# Computed density, formation energy and mean nearest-neighbour distance of selected crystals of space group Amm2 that contain carbon

This table lists the density, formation energy and mean nearest-neighbour distance of 6 crystals of space group Amm2 that contain carbon, calculated with optB88-vdW in CP2K.

| crystal | density (g/cm³) | formation energy (eV/atom) | mean nearest-neighbour distance (Å) |
|---|---|---|---|
| TaNb2C3 | 9.5 | −0.279 | 2.2717 |
| YIrC2 | 9.3 | −0.391 | 1.8730 |
| Zr3HfCN3 | 8.6 | −1.864 | 2.2776 |
| Zr3HfC3N | 8.2 | −1.366 | 2.3181 |
| Ti4Te3SeC2 | 5.0 | −0.637 | 2.3720 |
| Ti4TeSe3C2 | 4.6 | −0.725 | 2.3269 |

Of the crystals listed, Ti4Te3SeC2 has the largest mean nearest-neighbour distance (2.3720 Å) and YIrC2 the smallest (1.8730 Å). In general, a higher density is accompanied by a smaller mean nearest-neighbour distance, with some exceptions. One case that departs from this is TaNb2C3, whose density of 9.5 g/cm³ exceeds the 9.3 g/cm³ of YIrC2, while its mean nearest-neighbour distance of 2.2717 Å is larger than the 1.8730 Å of YIrC2.

Calculations of this kind do not show whether all of these crystals can be made. Some of them exist only on paper.